**Minimum direct gap, effective electron mass and effective hole mass of crystals that contain bismuth from calculation**

The table below lists 19 crystals that contain bismuth together with their minimum direct gap, effective electron mass and effective hole mass, all of which were calculated with PBEsol in GPAW.

| crystal | minimum direct gap (eV) | electron mass (mₑ) | hole mass (mₑ) |
|---|---|---|---|
| LuIn2BiO6 (P-3m1) | 1.911 | 0.40 | 1.6 |
| Li2InBiS4 (C2/m) | 1.944 | 0.71 | 0.5 |
| GaBiS3 (P2_1/m) | 1.524 | 0.40 | 1.7 |
| KTiBiO4 (P4/nmm) | 2.498 | 0.84 | 0.9 |
| SnPbBi2O6 (R32) | 0.761 | 1.42 | 0.3 |
| BiS2 (C2/m) | 1.162 | 0.35 | 0.3 |
| BiSbS3 (C2) | 1.109 | 0.29 | 0.6 |
| BaLiBi (P-6m2) | 0.327 | 0.07 | 0.1 |
| Sc2BiIO4 (P4/mmm) | 2.255 | 0.86 | 1.0 |
| Cs2NaBiBr6 (Fm-3m) | 3.175 | 0.41 | 1.8 |
| RbBiTe2 (P6_3/mmc) | 1.279 | 0.14 | 1.1 |
| NbBiO4 (Cmmm) | 1.290 | 0.51 | 0.3 |
| Mg3BiH3 (Pm-3m) | 1.250 | 0.18 | 0.5 |
| LaScAlBiO6 (Pm) | 2.052 | 1.00 | 2.4 |
| ZrCoBi (half-Heusler) | 1.743 | 1.62 | 1.2 |
| Ca4BiSbO (I4mm) | 1.102 | 0.21 | 0.2 |
| Bi3AsS3 (R3m) | 1.437 | 1.03 | 0.6 |
| CsBiS2 (R-3m) | 1.547 | 0.23 | 0.7 |
| In3BiO6 (R3) | 2.268 | 0.78 | 2.2 |

The table suggests that the minimum direct gap follows the effective hole mass in the same direction, so that a larger effective hole mass generally goes along with a larger minimum direct gap. Compare RbBiTe2 with Li2InBiS4: RbBiTe2 has the larger effective hole mass, 1.1 mₑ against 0.5 mₑ, while its minimum direct gap of 1.279 eV is smaller than the 1.944 eV of Li2InBiS4. A further exception is GaBiS3: its effective hole mass of 1.7 mₑ is larger than the 0.9 mₑ of KTiBiO4, yet its minimum direct gap, 1.524 eV, is smaller than that of KTiBiO4, 2.498 eV. The minimum direct gap ranges from 0.327 eV for BaLiBi up to 3.175 eV for Cs2NaBiBr6, so these two crystals mark the smallest and the largest minimum direct gap in the table.